**Results for crystals with the hcp structure: basal-plane Drude plasma energy and basal-plane product of resistivity and mean free path**

For 11 crystals with the hcp structure, the table gives the basal-plane Drude plasma energy and basal-plane product of resistivity and mean free path. These are calculated values, obtained with PBEsol in FLEUR.

| crystal | basal-plane Drude plasma energy (eV) | basal-plane product of resistivity and mean free path (×10⁻¹⁶ Ω m²) |
|---|---|---|
| Ag | 9.031 | 8.0 |
| Ru | 8.543 | 5.1 |
| Os | 8.087 | 6.4 |
| Tc | 7.733 | 5.5 |
| Cd | 7.692 | 12.4 |
| Re | 7.135 | 6.8 |
| Li | 6.402 | 9.8 |
| Be | 6.118 | 17.1 |
| Hf | 4.157 | 15.0 |
| Ti | 3.904 | 12.4 |
| Lu | 3.729 | 13.5 |

The basal-plane Drude plasma energy is highest for Ag, with 9.031 eV, and lowest for Lu, with 3.729 eV. Crystals with a larger basal-plane product of resistivity and mean free path mostly have a lower basal-plane Drude plasma energy, though the trend is not strict. The trend does not hold for Ag and Tc. With 8.0 ×10⁻¹⁶ Ω m² against 5.5 ×10⁻¹⁶ Ω m², Ag has the larger basal-plane product of resistivity and mean free path, and still its basal-plane Drude plasma energy, at 9.031 eV, is higher than that of Tc, at 7.733 eV. Comparing Be with Ti gives a further exception. The basal-plane product of resistivity and mean free path is larger for Be (17.1 ×10⁻¹⁶ Ω m² against 12.4 ×10⁻¹⁶ Ω m²), but the basal-plane Drude plasma energy of Be is higher (6.118 eV against 3.904 eV).